## Results for crystals of space group R3m that contain arsenic: density of states near the Fermi level and lattice parameter a

The table below lists the density of states near the Fermi level and lattice parameter a of 7 crystals of space group R3m that contain arsenic, as calculated with PBE+D3(BJ) in the unnamed code.

| crystal | DOS within 0.2 eV of the Fermi level (states/eV per atom) | a (Å) |
|---|---|---|
| Hg2AsI | 0.08 | 4.52 |
| Hg2AsBr | 0.14 | 4.50 |
| Hg2AsCl | 0.17 | 4.48 |
| SiPbAs2 | 0.15 | 3.88 |
| ZnCuAsBr | 0.25 | 3.86 |
| TaAsBr | 0.96 | 3.44 |
| TaAsCl | 0.52 | 3.10 |

A tendency is apparent: where the density of states near the Fermi level is higher, the lattice parameter a is usually smaller. One exception is Hg2AsCl, compared with SiPbAs2. Although the density of states near the Fermi level of Hg2AsCl is higher (0.17 states/eV per atom against 0.15 states/eV per atom), its lattice parameter a (4.48 Å) is larger than that of SiPbAs2 (3.88 Å). At 4.52 Å, the lattice parameter a of Hg2AsI is the largest in this set. That of TaAsCl, at 3.10 Å, is the smallest.